For 17 single layers, the minimum direct gap, electron affinity and ionisation energy were calculated with GPAW at the r2SCAN level. The results are given in the table. Structural relaxation had been performed with LDA before the calculations reported here.

| crystal | minimum direct gap (eV) | electron affinity (eV) | ionisation energy (eV) |
|---|---|---|---|
| ZnCd3Cl8 | 4.97 | 3.145 | 8.120 |
| ZrSnS4 | 1.36 | 6.211 | 6.828 |
| HfSnS4 | 1.49 | 6.153 | 6.813 |
| GaSBr | 1.90 | 4.718 | 6.538 |
| TiSnS4 | 0.95 | 6.344 | 6.527 |
| ZnCd3I8 | 2.81 | 3.608 | 6.381 |
| Sn2Se3S | 1.17 | 5.218 | 6.337 |
| WMoS4 | 1.99 | 4.028 | 6.016 |
| Zr2Se3S | 0.71 | 5.213 | 5.921 |
| Sc2TeSe2 | 1.71 | 4.603 | 5.888 |
| CoSBr | 0.20 | 5.567 | 5.744 |
| SnO | 3.25 | 2.994 | 5.710 |
| WMoSe4 | 1.72 | 3.677 | 5.393 |
| SnBi2Te4 | 1.00 | 4.154 | 5.095 |
| Sc2SnTe4 | 1.00 | 4.526 | 5.094 |
| PbO | 2.82 | 2.200 | 4.968 |
| SnSb2Te4 | 0.80 | 4.061 | 4.806 |

A larger electron affinity is, in most cases, accompanied by a smaller minimum direct gap. HfSnS4 goes against this: its electron affinity is larger than that of SnSb2Te4 (6.153 eV against 4.061 eV), yet its minimum direct gap is larger (1.49 eV against 0.80 eV). An exception is likewise recorded for ZrSnS4 relative to Zr2Se3S. The larger electron affinity belongs to ZrSnS4, at 6.211 eV against 5.213 eV, yet a minimum direct gap of 1.36 eV is obtained for ZrSnS4, which is larger than the 0.71 eV of Zr2Se3S. Of all entries, ZnCd3Cl8 has the largest minimum direct gap and CoSBr the smallest, with 4.97 eV and 0.20 eV respectively.